**Computed net spin moment per atom, degree of spin polarisation near the Fermi level and density of states near the Fermi level for crystals that contain platinum**

This table contains net spin moment per atom, degree of spin polarisation near the Fermi level and density of states near the Fermi level of 10 crystals that contain platinum, computed at the r2SCAN level with VASP 6.6.1. The geometries used here were obtained from an earlier relaxation with PBEsol.

| crystal | structure | net moment per atom (μB) | degree of spin polarisation (%) | DOS within 0.2 eV of the Fermi level (states/eV per atom) |
|---|---|---|---|---|
| Fe2CoNi2Pt3 | Cmmm | 1.392 | 35.2 | 0.399 |
| Al3CoPt4 | P3m1 | 0.208 | 5.4 | 0.403 |
| Fe5Co4Pt | P4/mmm | 2.237 | 44.0 | 0.439 |
| Fe3Ni3Pt2 | Pmmm | 1.524 | 42.1 | 0.515 |
| Fe5Co3NiPt | P4mm | 2.083 | 55.0 | 0.569 |
| Fe2NiPt | Pmmm | 1.738 | 50.9 | 0.574 |
| MnFe2NiPt2 | P4/mmm | 1.897 | 51.4 | 0.649 |
| Fe3Pt2Re3 | Amm2 | 0.848 | 7.3 | 0.790 |
| CoPt | P2/m | 1.151 | 64.6 | 0.818 |
| Co3NiPtRu5 | P4mm | 0.536 | 8.3 | 1.135 |

Where the degree of spin polarisation near the Fermi level is higher, the net spin moment per atom is usually larger too. One exception is given by CoPt and Fe5Co4Pt, with values of degree of spin polarisation near the Fermi level of 64.6 % and 44.0 % and values of net spin moment per atom of 1.151 μB and 2.237 μB. Here the crystal with the higher degree of spin polarisation near the Fermi level, CoPt, has the smaller net spin moment per atom. The degree of spin polarisation near the Fermi level is highest for CoPt and lowest for Al3CoPt4, with values of 64.6 % and 5.4 % respectively.